# Table of volume per atom, elastic constant C44 and elastic constant C11 for crystals of three elements

For 11 crystals of three elements, the volume per atom, elastic constant C44 and elastic constant C11 were calculated with rev-vdW-DF2 using Quantum ESPRESSO and are given below. Unlike the other columns, the mean atomic mass requires no calculation beyond the formula.

\begin{tabular}{lrrrr}
\hline
crystal & volume per atom (Å³) & mean atomic mass (u) & C44 (GPa) & C11 (GPa) \\
\hline
GeBiTe3 (P-31m) & 33.99 & 133 & 10.9 & 56.44 \\
MgH2O2 (P-3m1) & 8.12 & 12 & 27.3 & 160.10 \\
CdH2O2 (P-3m1) & 10.11 & 29 & 18.0 & 107.86 \\
InGeTe3 (P-31m) & 31.90 & 114 & 8.9 & 68.41 \\
AlSiSe (R-3m) & 23.68 & 45 & 10.8 & 110.46 \\
HgGeSe (P3m1) & 25.82 & 117 & 9.5 & 38.71 \\
SnPb3O6 (R3) & 16.70 & 84 & 26.0 & 147.08 \\
Si3SnO6 (R3) & 13.21 & 30 & 5.2 & 222.78 \\
KZnF3 (cubic perovskite) & 13.57 & 32 & 33.3 & 132.23 \\
MgPbO2 (P4mm) & 17.77 & 66 & 1.5 & 110.56 \\
LaTeCl (P6\_3mc) & 33.38 & 101 & 20.5 & 60.94 \\
\hline
\end{tabular}

The volume per atom and the elastic constant C11 tend to run in opposite directions: a larger volume per atom usually comes with a lower elastic constant C11. The tendency fails for SnPb3O6 and CdH2O2. Although SnPb3O6 has the larger volume per atom, 16.70 Å³ against 10.11 Å³, its elastic constant C11 of 147.08 GPa is higher than the 107.86 GPa of CdH2O2.

HgGeSe and LaTeCl form another exception. Although LaTeCl has the larger volume per atom of the two, at 33.38 Å³ compared with 25.82 Å³, its elastic constant C11 of 60.94 GPa is higher than the 38.71 GPa of HgGeSe. Averaged over the 3 crystals that contain germanium, the elastic constant C11 is 54.52 GPa, compared with 131.50 GPa for the rest. Si3SnO6 shows the highest elastic constant C11 in the table, 222.78 GPa, while HgGeSe shows the lowest, 38.71 GPa.